**Films that contain caesium, calculated minimum direct gap and ionisation energy**

The table below lists minimum direct gap and ionisation energy for 6 films that contain caesium, calculated with PBE in ABINIT.

```
crystal         crystal structure                    film  minimum direct gap (eV)  ionisation energy (eV)
CsRbPtCl6(110)              F-43m                  14.7 Å                    1.885                     6.8
Cs2SnCl6(111)               Fm-3m                  18.6 Å                    2.652                     6.8
Cs2CdF4(001)               I4/mmm                  22.3 Å                    4.565                     5.6
CsClO3(100)                Pmn2_1                  13.1 Å                    5.278                     6.3
CsRbS(111)                      –  9 Å, Cs at the surface                    1.758                     2.5
Cs3HBr2(11-20)              P-6m2                   4.9 Å                    2.685                     3.9
```

The data show no consistent pattern between minimum direct gap and ionisation energy. For Cs2SnCl6(111) and Cs3HBr2(11-20), minimum direct gap is nearly equal at 2.652 eV and 2.685 eV, while ionisation energy differs clearly, 6.8 eV against 3.9 eV. Mean ionisation energy is 6.6 eV for the 3 crystals that contain chlorine and 4.0 eV for the rest.